Each row holds one of 10 crystals of space group C222 that contain oxygen. The columns give mean nearest-neighbour distance, minimum direct gap and lattice parameter b. The values come from calculations with r2SCAN in the unnamed plane-wave code.

```
crystal	mean nearest-neighbour distance (Å)	minimum direct gap (eV)	b (Å)
Zr3HfO8	2.07	4.6	10.6583
Zr3GeO8	1.98	4.3	10.4002
ZrHf2TiO8	2.01	3.4	10.3714
Zr2TiO6	1.87	4.8	10.3041
ZrHfGe2O8	1.92	3.7	10.1333
ZrSi2O6	1.65	5.8	9.9081
HfSi2O6	1.65	5.8	9.8265
Si2SnO6	1.64	4.0	9.5386
Si2GeO6	1.62	5.5	9.0155
Si2CO6	1.48	6.8	8.0994
```

- Of the crystals in the table, Zr3HfO8 has the largest mean nearest-neighbour distance, at 2.07 Å. The smallest mean nearest-neighbour distance belongs to Si2CO6, at 1.48 Å.
- The mean nearest-neighbour distance and the lattice parameter b tend to rise together in this table.
- Compare ZrHf2TiO8 with Zr3GeO8. The mean nearest-neighbour distance of ZrHf2TiO8 is larger: 2.01 Å against 1.98 Å. The lattice parameter b of ZrHf2TiO8 is smaller: 10.3714 Å against 10.4002 Å.